**Data set: formation energy and density of crystals that contain scandium**

This data set lists the formation energy and density of 16 crystals that contain scandium. All values were calculated with MACE-MPA-0+D3(BJ) in MACE 0.3.16.

```
crystal	structure	formation energy (eV/atom)	density (g/cm³)
ScAlN2	P3m1	-1.6001	3.415
YScGaN3	Imm2	-1.2745	5.772
ScAlN2	Pmmn	-1.6801	4.233
SrSc2HfO6	P4/mmm	-3.0839	5.930
LaScO3	P3m1	-3.5782	5.556
LaSc2BiO6	R3	-3.1727	6.462
Sc2TaNbO8	Immm	-3.2698	5.657
ScPb2BiO6	P4/mmm	-1.7890	8.678
LuScAl2O6	R3	-3.5253	6.191
ScAl2Ga2In3O12	R3	-2.4411	6.038
LaSc3B4O12	R32	-3.2617	3.771
YScCO	P6_3mc	-1.8916	4.401
La2Y2ScAl3O12	P-4	-3.5715	5.787
ScInN2	Fd-3m	-0.9716	6.572
ScGa5N6	R3	-0.7955	5.632
Sc2AlGaO6	R3	-3.1668	4.520
```

Sorting by formation energy does not bring the values of density into any recognisable order. Taking only the 11 crystals that contain oxygen, the mean formation energy comes to −2.9774 eV/atom. The other crystals give a mean of −1.2644 eV/atom.